# Computed work function and surface energy for selected films that contain tin

In the table, 12 films that contain tin appear with their work function and surface energy. Each value was calculated with PBEsol in GPAW.

```
crystal          crystal structure    film  work function (eV)  surface energy (J/m²)
NbCoSn(110)           half-Heusler   4.2 Å               4.440                  2.167
NbSn2(010)                    Fddd   4.9 Å               4.063                  1.206
RhSn(001)                    P2_13   5.1 Å               4.463                  1.174
CuPtSn2(11-20)               P-3m1   8.2 Å               4.636                  1.158
IrSn2(110)                fluorite   4.5 Å               4.553                  1.106
LaCu2Sn2(100)               P4/nmm   8.9 Å               4.097                  1.094
InAgSn(11-20)                 P3m1   5.0 Å               4.210                  0.567
BaGa4Sn(11-20)                P3m1   4.8 Å               3.651                  0.549
SnSe(110)                rock salt  10.6 Å               4.093                  0.473
AuPdSn6Bi2(001)                 P2  11.7 Å               4.045                  0.430
SnSb(100)                    I-4m2   8.9 Å               4.380                  0.394
Sn4S5(001)                    I4/m   8.3 Å               4.624                  0.290
```

In this table, the work function and the surface energy showed no clear relation to each other. For NbCoSn(110) and RhSn(001), the work function hardly differed (4.440 eV against 4.463 eV), yet the surface energy was 2.167 J/m² for the first and 1.174 J/m² for the second. The surface energy was highest for NbCoSn(110) and lowest for Sn4S5(001), with values of 2.167 J/m² and 0.290 J/m².